## Volume per atom and density of crystals that contain tungsten

The table below lists the volume per atom and density of 14 crystals that contain tungsten, calculated with r2SCAN in VASP. Note on the columns: the mean atomic mass is obtained from the formula, not from the calculations.

```
crystal,structure,volume per atom (Å³),mean atomic mass (u),density (g/cm³)
VWBC,Amm2,9.37,64.40,11.42
WMo3C4,P6_3/mmc,10.50,64.97,10.27
WO2,P4_2/mnm,11.09,71.95,10.78
VWSi2C4,P3m1,11.16,42.37,6.31
TiWSi2C4,P3m1,11.69,41.99,5.96
Ca2MgWO6,Fm-3m,11.84,38.43,5.39
NbWSi4,C2/m,13.99,64.85,7.69
TiW2Si3,Cm,14.54,83.30,9.51
Ta3WSi2,C2,15.64,130.48,13.85
AlW3Mo4,P2,15.66,120.29,12.76
WMo,R-3m,16.27,139.90,14.28
TaW,Cmm2,16.88,182.39,17.95
NbW,P3m1,17.41,138.37,13.20
WSe3,P6/mmm,32.17,105.19,5.43
```

Of all entries, WSe3 has the largest volume per atom (32.17 Å³) and VWBC the smallest (9.37 Å³). The volume per atom and the mean atomic mass tend to rise together: where the volume per atom is larger, the mean atomic mass is usually higher too.

An exception: Ca2MgWO6 has a larger volume per atom than WMo3C4 (11.84 Å³ and 10.50 Å³), but the mean atomic mass of Ca2MgWO6, 38.43 u, is lower than that of WMo3C4, 64.97 u. Averaged over the 4 crystals that contain carbon, the volume per atom is 10.68 Å³, compared with 16.55 Å³ for the remaining crystals.